Calculated density of states near the Fermi level and work function of films with (001) faces

This table gives density of states near the Fermi level and work function for 11 films with (001) faces, all values calculated with LDA in CP2K. Before these calculations, the structures were relaxed with PBEsol.

| crystal | crystal structure | film | DOS within 0.2 eV of the Fermi level (states/eV per atom) | work function (eV) |
|---|---|---|---|---|
| Mo(001) | bcc | 9.4 Å | 1.0 | 4.3 |
| Fe(001) | bcc | 4.3 Å | 1.2 | 3.4 |
| ZrNi4As2(001) | P4_2/mnm | 5.6 Å | 0.9 | 4.7 |
| ZrSi(001) | Cmcm | 13.1 Å | 0.4 | 3.9 |
| CrMoSi2(001) | P2_1 | 4.7 Å | 0.9 | 4.5 |
| AlCo(001) | P2_13 | 4.5 Å | 0.7 | 4.2 |
| TiSi2(001) | Fddd | 6.4 Å | 0.9 | 4.1 |
| Ni(001) | fcc | 5.2 Å | 1.6 | 5.1 |
| VC(001) | rock salt | 18.5 Å | 0.5 | 4.8 |
| ZnAl2(001) | Immm | 4.2 Å | 0.4 | 4.3 |
| MnB(001) | Pnma | 6.1 Å | 0.7 | 4.7 |

Among these crystals the work function is largest for Ni(001) (5.1 eV) and smallest for Fe(001) (3.4 eV). Here work function gives no clear indication of density of states near the Fermi level.